Calculated mean nearest-neighbour distance, formation energy and band gap for crystals that contain thallium

Below are calculated mean nearest-neighbour distance, formation energy and band gap for 7 crystals that contain thallium. Method: WC, program: Quantum ESPRESSO. Calculations like these don't tell us whether all of these crystals can actually be made. Some of them exist only on paper.

```
crystal,structure,mean nearest-neighbour distance (Å),formation energy (eV/atom),band gap (eV)
Nb4TlO5F,P4/mmm,2.169,-2.19,0.000
CsTlSnCl6,F-43m,2.698,-1.30,2.417
Tl2SnCl6,Fm-3m,2.674,-1.03,2.228
Sc3TlC,Pm-3m,2.439,-0.72,0.000
Y3TlC,Pm-3m,2.635,-0.57,0.000
TlAgI2,I4/mcm,3.012,-0.53,1.185
InTlAg2I4,I422,3.008,-0.49,0.708
```

On the whole, mean nearest-neighbour distance goes up with band gap: where the band gap is larger, the mean nearest-neighbour distance tends to be larger too. Compare CsTlSnCl6 and TlAgI2: CsTlSnCl6 has a band gap of 2.417 eV and TlAgI2 one of 1.185 eV, so CsTlSnCl6 has the larger band gap. Its mean nearest-neighbour distance is smaller, though: 2.698 Å for CsTlSnCl6, 3.012 Å for TlAgI2.